Calculated effective hole mass, band gap and effective electron mass of crystals that contain indium

The table below lists the effective hole mass, band gap and effective electron mass of 8 crystals that contain indium, as calculated with PBE in CP2K 2026.2. It should be mentioned that the crystal structures had been relaxed with PBEsol before these values were calculated.

```
crystal             hole mass (mₑ)  band gap (eV)  electron mass (mₑ)
AlInCdO4 (R3m)                2.58            1.1               0.227
Sc5Al2InN8 (I-4m2)            2.29            2.4               0.365
AlGa2InO6 (P-3m1)             1.67            2.2               0.245
AlGaIn2O6 (Pm)                1.59            1.3               0.204
InBN2 (R3m)                   0.35            0.9               0.176
Ga3InN4 (Amm2)                0.27            0.8               0.104
Ga3InP4 (R3m)                 0.23            1.1               0.114
Al2InAs3 (Cm)                 0.20            1.1               0.081
```

Of the crystals in the table, Sc5Al2InN8 has the largest band gap, at 2.4 eV, and Ga3InN4 the smallest, at 0.8 eV. A larger effective electron mass is generally accompanied by a larger band gap in this table. Consider, as a counterexample, InBN2 and Al2InAs3. The effective electron mass is 0.176 mₑ for InBN2 and 0.081 mₑ for Al2InAs3, whereas the band gap is 0.9 eV and 1.1 eV, so the band gap of InBN2 is smaller despite its larger effective electron mass.